Listed are 15 crystals of space group P3m1 that contain carbon with their Fermi velocity and lattice parameter a, all calculated with PBE as implemented in GPAW 26.7.0.

| crystal | mean Fermi velocity (×10⁵ m/s) | a (Å) |
|---|---|---|
| HfMoCN | 3.8 | 3.027 |
| HfGeSnC | 3.6 | 3.433 |
| MoGeSnC | 4.0 | 3.478 |
| CrFeCN | 2.3 | 3.314 |
| HfTaC | 2.9 | 3.189 |
| HfTiCN | 4.0 | 3.108 |
| Si2GeC | 5.0 | 3.466 |
| MoSnPbC | 4.5 | 3.346 |
| HfMoC | 2.1 | 3.138 |
| WSiC2 | 4.6 | 3.116 |
| TiNbC | 2.5 | 3.085 |
| VSnPbC | 2.5 | 3.508 |
| TiNbCN | 2.4 | 2.991 |
| TaWCN | 2.9 | 2.925 |
| CrMoC | 4.2 | 2.953 |

In this set, Fermi velocities and lattice parameters a vary without any clear connection. Averaged over the 4 crystals that contain tin, the lattice parameter a is 3.441 Å, compared with 3.119 Å for the rest.